# Calculated effective electron mass, effective hole mass and formation energy for crystals that contain magnesium

For 8 crystals that contain magnesium, the table gives the effective electron mass, effective hole mass and formation energy calculated with r2SCAN in GPAW 26.7.0.

| crystal | structure | electron mass (mₑ) | hole mass (mₑ) | formation energy (eV/atom) |
|---|---|---|---|---|
| MgPb2TeSe2 | Immm | 0.253 | 0.194 | -0.7890 |
| MgCd2Se2S | P3m1 | 0.226 | 0.579 | -0.9520 |
| Mg2Si | antifluorite | 0.248 | 0.260 | -0.2087 |
| MgZnCdHgTe4 | Aem2 | 0.106 | 0.231 | -0.5966 |
| Mg2Zn5CdO8 | Pm | 0.229 | 0.719 | -1.8499 |
| Mg2Cd4Se3S3 | P3m1 | 0.171 | 0.488 | -1.0392 |
| MgCd7Se8 | P3m1 | 0.114 | 0.338 | -0.8444 |
| MgCdHg2SeS3 | Pm | 0.095 | 0.266 | -0.7213 |

The highest formation energy in the table belongs to Mg2Si (-0.2087 eV/atom), the lowest to Mg2Zn5CdO8 (-1.8499 eV/atom). Where the formation energy is higher, the effective hole mass tends to be smaller. Compared with MgPb2TeSe2, Mg2Si has the higher formation energy (-0.2087 eV/atom against -0.7890 eV/atom), yet its effective hole mass, at 0.260 mₑ against 0.194 mₑ, is larger.